**Computed density and mean nearest-neighbour distance for crystals with the rock-salt structure**

For each of 10 crystals with the rock-salt structure, the table shows the density and mean nearest-neighbour distance. These are calculated values (AM05, ABINIT 10.8.3).

| crystal | density (g/cm³) | mean nearest-neighbour distance (Å) |
|---|---|---|
| NaCl | 2.106 | 2.846 |
| CsBr | 3.581 | 3.668 |
| BN | 3.919 | 1.739 |
| MgSe | 4.211 | 2.731 |
| GeS | 4.573 | 2.669 |
| SrSe | 4.588 | 3.112 |
| SrO | 5.078 | 2.568 |
| BaO | 6.020 | 2.765 |
| AgF | 7.062 | 2.462 |
| PbSe | 8.271 | 3.063 |

In this set, the mean nearest-neighbour distance and the density seem to vary independently of each other. SrSe and PbSe have nearly the same mean nearest-neighbour distance (3.112 Å and 3.063 Å) but clearly different density (4.588 g/cm³ and 8.271 g/cm³).